# Calculated minimum direct gaps for crystals of space group F-43m

What follows is a table of 9 crystals of space group F-43m. The minimum direct gaps in it were calculated at the GLLB-SC level with GPAW 26.7.0. Before these calculations, the structures had been relaxed with a different method, PBE. The mean atomic mass isn't a calculated result. It follows directly from the chemical formula.

| crystal | mean atomic mass (u) | minimum direct gap (eV) |
|---|---|---|
| KClO4 | 23.09 | 9.5 |
| SiGe5N8 | 35.95 | 3.6 |
| CsClO4 | 38.73 | 9.8 |
| HfSiO4 | 45.10 | 9.5 |
| HfGe5N8 | 46.69 | 2.5 |
| KSrTiBiO6 | 47.96 | 2.1 |
| KSrHfBiO6 | 61.02 | 3.0 |
| MoSBr | 69.30 | 1.6 |
| CsRbPtCl6 | 69.57 | 3.5 |

- Looking down the columns, crystals with a higher mean atomic mass usually show a smaller minimum direct gap.
- For CsRbPtCl6 and KSrTiBiO6, the mean atomic mass is 69.57 u and 47.96 u, and the minimum direct gap is 3.5 eV and 2.1 eV. Here the crystal with the higher mean atomic mass has the larger minimum direct gap, against the tendency.
- Averaged over the 5 crystals that contain oxygen, the minimum direct gap comes to 6.8 eV, compared with 2.8 eV for the remaining ones.
- The largest minimum direct gap in the table belongs to CsClO4 (9.8 eV). The smallest belongs to MoSBr (1.6 eV).